The table lists the lattice parameter b and lattice parameter a of 8 crystals of space group Pmmn that contain carbon. All values were calculated with MACE-MPA-0 in MACE.

| crystal | b (Å) | a (Å) |
|---|---|---|
| TiTaC2 | 4.3938 | 3.1106 |
| ZrNbC2 | 4.6161 | 3.2540 |
| Zr2SiC | 5.0885 | 3.3186 |
| Hf2CN | 4.5640 | 3.2489 |
| Nb2SiC | 4.7149 | 3.1286 |
| ZrHfC2 | 4.6887 | 3.3173 |
| Ti2SiC | 4.6983 | 3.0329 |
| HfNb3C4 | 5.2987 | 3.1761 |

Sorting the crystals by lattice parameter b does not put them in any clear order of lattice parameter a. No crystal in the table exceeds the lattice parameter a of Zr2SiC, which is 3.3186 Å. None falls below that of Ti2SiC, which is 3.0329 Å.